For 18 crystals of four elements, the bulk modulus, longitudinal speed of sound and volume per atom listed here were calculated with SevenNet-0, using SevenNet 0.13.0.

```
crystal	bulk modulus (GPa)	longitudinal speed of sound (km/s)	volume per atom (Å³)
ZnCd4Te4Se (R3m)	35.6	3.011	33.7
Mg3TeSeS (P3m1)	43.8	4.689	27.9
Mg4TeSeS2 (R3m)	45.1	4.880	26.7
ZnAgAsO4 (I-4)	46.3	3.806	15.6
Zn2GeSnAs4 (I-4)	52.0	3.726	24.9
ZnCd2HgS4 (Cm)	53.6	3.846	24.9
Zn3AlAg3Sn (Pm)	65.8	3.260	18.3
CdCuW2O8 (P2)	80.1	4.027	12.6
InCuW2O8 (P2)	109.6	4.499	12.2
Ti2MnSnO6 (R3)	120.1	5.918	12.2
YV2InO8 (I-4)	137.4	6.078	11.9
Zr4Hf2P5C (P3m1)	140.2	5.683	17.4
Ba2HfTaO6 (Fm-3m)	154.7	5.499	14.5
TiCoNiSi6 (P3m1)	156.3	6.931	14.2
Ba2SrHf3O9 (P4/mmm)	163.9	6.095	14.6
VCo2NiSi2 (Pmc2_1)	189.1	6.192	11.7
ZrHfWMo3 (R3m)	199.9	4.742	18.4
TiTaNbC3 (P-3m1)	279.2	7.096	11.0
```

In general, a higher bulk modulus goes together with a higher longitudinal speed of sound, though not in every case. An exception appears with Zn3AlAg3Sn and Mg3TeSeS. Although Zn3AlAg3Sn has the higher bulk modulus (65.8 GPa against 43.8 GPa), its longitudinal speed of sound of 3.260 km/s is lower than the 4.689 km/s of Mg3TeSeS. Of the crystals listed, TiTaNbC3 has the highest longitudinal speed of sound, 7.096 km/s, and ZnCd4Te4Se the lowest, 3.011 km/s.